The Fermi velocities of 11 crystals of two elements, calculated at the r2SCAN level with GPAW 26.7.0, are listed in the table. Structural relaxation was performed separately, using PBEsol, before the properties were computed. Mean atomic masses were obtained from the formulae rather than from the calculations.

```
crystal    structure  mean Fermi velocity (×10⁵ m/s)  mean atomic mass (u)
CuF         P6_3/mmc                           1.528                  41.3
WP          wurtzite                           4.828                 107.4
Hg3Bi          Fm-3m                           8.842                 202.7
SiSn            R-3m                           4.463                  73.4
InHg            R-3m                          13.329                 157.7
HfSi2         P6/mmm                           7.962                  78.2
CuIr       CsCl type                           4.829                 127.9
HgTe           I-4m2                          11.718                 164.1
NaS      zinc blende                           1.204                  27.5
InBi       CsCl type                          12.163                 161.9
AlAg            P3m1                           8.384                  67.4
```

The Fermi velocities range from 1.204 ×10⁵ m/s for NaS to 13.329 ×10⁵ m/s for InHg. A broad positive correlation between mean atomic mass and Fermi velocity is observed, with a higher mean atomic mass mostly going together with a higher Fermi velocity. An exception is provided by WP and AlAg: WP has the higher mean atomic mass (107.4 u against 67.4 u), yet its Fermi velocity is lower (4.828 ×10⁵ m/s against 8.384 ×10⁵ m/s). The 3 crystals that contain mercury show a mean Fermi velocity of 11.296 ×10⁵ m/s, compared with 5.670 ×10⁵ m/s for the remaining ones.